Minimum direct gap, electron affinity and surface energy of films with (11-20) faces

Calculated values, PBE in GPAW: minimum direct gap, electron affinity and surface energy for 8 films with (11-20) faces, one row per crystal.

```
crystal           crystal structure    film  minimum direct gap (eV)  electron affinity (eV)  surface energy (J/m²)
LiGaSe2(11-20)                  R3m  16.2 Å                    0.691                     4.8                   0.18
Ga2BiAs(11-20)                 P3m1   6.5 Å                    0.708                     4.4                   0.30
ZnCd2Te3(11-20)                P3m1   4.6 Å                    2.031                     3.4                   0.16
GaInP2(11-20)                  P3m1   4.0 Å                    2.062                     3.6                   0.49
HfAl2CdO6(11-20)              P-3m1   6.8 Å                    2.163                     3.4                   0.90
MgZnO2(11-20)                  P3m1   9.9 Å                    2.059                     3.7                   1.10
BePdF6(11-20)                   R-3  12.0 Å                    0.263                     9.0                   0.36
ScAlN2(11-20)                  P3m1   6.7 Å                    2.188                     2.2                   1.43
```

ScAlN2(11-20) has the highest surface energy in the table (1.43 J/m²), and ZnCd2Te3(11-20) has the lowest surface energy (0.16 J/m²). Where the surface energy is higher, the minimum direct gap is usually larger too. The rule is not strict. BePdF6(11-20) and ZnCd2Te3(11-20) do not fit the trend: surface energy 0.36 J/m² against 0.16 J/m², yet minimum direct gap 0.263 eV against 2.031 eV, so the minimum direct gap of BePdF6(11-20) is smaller.